This table lists the minimum direct gaps of 10 crystals that contain nitrogen. The values were calculated with rVV10 in VASP. These calculations start from structures that had already been relaxed with PBEsol. The mean atomic mass depends only on the chemical formula. It is therefore not a calculated property.

```
crystal   structure  minimum direct gap (eV)  mean atomic mass (u)
TaNb3N4          C2                     0.73                    64
Sn3N4         I-43d                     0.28                    59
Ga2InN3        Imm2                     0.65                    49
ScGa2N3        Imm2                     2.60                    38
Sc5InN6        P2/m                     0.52                    35
AlGa2N3       I-4m2                     2.39                    35
Sc5GaN6        P2/m                     0.31                    32
Sc5AlN6        P2/m                     0.15                    28
Sc3AlN4        R-3m                     1.50                    27
Al2GaBN4      I-42m                     3.22                    24
```

The minimum direct gap does not show a clear connection to the mean atomic mass here. The 5 crystals that contain gallium have a mean minimum direct gap of 1.83 eV. The other crystals have a mean minimum direct gap of 0.64 eV. The minimum direct gap ranges from 0.15 eV for Sc5AlN6 to 3.22 eV for Al2GaBN4.